Scope: 14 crystals of space group Pm-3. Quantities: lattice parameter a, longitudinal speed of sound, Poisson's ratio and formation energy. All were calculated with PBEsol in the unnamed code.

| crystal | a (Å) | longitudinal speed of sound (km/s) | Poisson's ratio | formation energy (eV/atom) |
|---|---|---|---|---|
| V6CoRh | 4.6579 | 7.1 | 0.29 | -0.272 |
| V6AlSn | 4.8281 | 5.5 | 0.43 | -0.116 |
| CuPtMo6 | 4.9107 | 6.0 | 0.32 | -0.006 |
| RhIrMo6 | 4.9333 | 6.1 | 0.33 | -0.056 |
| PtRhMo6 | 4.9416 | 5.9 | 0.34 | -0.064 |
| Ti6AlNi | 4.9607 | 5.9 | 0.37 | -0.218 |
| RhIrW6 | 4.9641 | 5.2 | 0.32 | 0.011 |
| AgPtMo6 | 4.9690 | 5.6 | 0.36 | 0.112 |
| IrW7 | 4.9982 | 5.2 | 0.30 | 0.014 |
| TaW7 | 5.0583 | 5.0 | 0.32 | 0.104 |
| Ta6AlNi | 5.0928 | 4.7 | 0.31 | -0.074 |
| Nb6AlIr | 5.1228 | 5.9 | 0.30 | -0.336 |
| Ta7Ir | 5.1753 | 4.5 | 0.32 | -0.223 |
| Nb6BiSb | 5.2735 | 5.3 | 0.31 | -0.188 |

In most cases, a larger lattice parameter a goes with a lower longitudinal speed of sound. The trend fails for Nb6AlIr and RhIrW6. Of the two, Nb6AlIr has the larger lattice parameter a, at 5.1228 Å against 4.9641 Å. Yet its longitudinal speed of sound of 5.9 km/s is higher than the 5.2 km/s of RhIrW6. The same kind of exception occurs for PtRhMo6 and V6AlSn. PtRhMo6 has the larger lattice parameter a, 4.9416 Å compared with 4.8281 Å. Its longitudinal speed of sound, however, is higher, 5.9 km/s compared with 5.5 km/s. Grouped by whether they contain tantalum: mean longitudinal speed of sound is 4.7 km/s for the 3 that do and 5.8 km/s for those that do not. The longitudinal speed of sound of V6CoRh is the highest in the set (7.1 km/s). The longitudinal speed of sound of Ta7Ir is the lowest (4.5 km/s).